Here are the lattice parameter a and band gap for 10 crystals of space group P6_3mc. All values were calculated with optB88-vdW, using VASP 6.6.1.

| crystal | a (Å) | band gap (eV) |
|---|---|---|
| SnSeS | 3.778 | 0.00 |
| WC | 3.157 | 0.00 |
| AlIn2N3 | 3.409 | 0.41 |
| ZrSiC2 | 3.313 | 0.86 |
| WSeS | 3.258 | 0.94 |
| SnS2 | 3.708 | 1.01 |
| Y2AlN3 | 3.624 | 1.80 |
| ZnS | 3.838 | 1.99 |
| GeC | 3.277 | 2.12 |
| SiC | 3.094 | 2.37 |

Of all the crystals here, ZnS has the largest lattice parameter a (3.838 Å), while SiC has the smallest (3.094 Å). In this table, the band gap and the lattice parameter a are not related in any clear way.